Worked example: maximum atomic spin moment and gap between filled and empty levels of point defects in crystals that contain germanium

For this exercise, 9 point defects in crystals that contain germanium were calculated with r2SCAN+D3(BJ)-ATM in the unnamed plane-wave code, and the table gives their maximum atomic spin moment and gap between filled and empty levels. The structures were not relaxed with the same method: that step was done earlier with r2SCAN.

| crystal | crystal structure | defect | max. spin moment of an atom (μB) | gap between filled and empty levels (eV) |
|---|---|---|---|---|
| MgZnGe2O6 | R3 | N-doped, cell of 40 atoms | 0.603 | 1.827 |
| CaTiGeO5 | C2/c | V-doped, cell of 32 atoms | 0.842 | 1.168 |
| Al2Ga2GeO8 | C2/m | Ga vacancy, cell of 25 atoms | 0.716 | 0.588 |
| SiGe5N8 | I-4 | N vacancy (next to 3 Ge), cell of 27 atoms | 0.098 | 0.461 |
| GeSnO4 | P2/c | Ge vacancy, cell of 23 atoms | 0.764 | 0.372 |
| ZnGeN2 | Pna2_1 | Cu-doped, cell of 32 atoms | 0.559 | 0.305 |
| SiGeO4 | C2 | 12.5% Al | 0.235 | 0.107 |
| Mg2HfGeO6 | R3 | Ga-doped, cell of 40 atoms | 0.103 | 0.000 |
| Th2SiGeO8 | I-4m2 | In-doped, cell of 48 atoms | 0.049 | 0.000 |

The 3 crystals that contain silicon have a mean gap between filled and empty levels of 0.189 eV. The others have a mean of 0.710 eV. As a rule, the gap between filled and empty levels and the maximum atomic spin moment rise together here, although the rule need not hold for every pair. Not every pair follows this. Although N-doped MgZnGe2O6 has a larger gap between filled and empty levels than the Ge vacancy in GeSnO4 (1.827 eV against 0.372 eV), its maximum atomic spin moment is smaller (0.603 μB against 0.764 μB).